Crystals that contain sulfur, calculated minimum direct gap and bulk modulus

The minimum direct gap and bulk modulus of 10 crystals that contain sulfur were calculated with LDA in CP2K 2026.2 and are listed below.

```
crystal    structure  minimum direct gap (eV)  bulk modulus (GPa)
ZnCd2S3         P3m1                     1.02                69.0
GaInS3           R32                     0.54                91.7
Na3AsS4        I-43m                     1.15                31.4
SnS             Pnma                     0.85                42.6
Al2GaInS6         R3                     1.75                98.1
ZrSeS           P3m1                     1.12                40.6
Al2S3          P-3m1                     1.70                46.4
Ga2SeS         P-3m1                     1.13                35.3
MgS        rock salt                     3.54                80.4
InS             Pnnm                     1.39                38.9
```

No clear link between minimum direct gap and bulk modulus is visible here.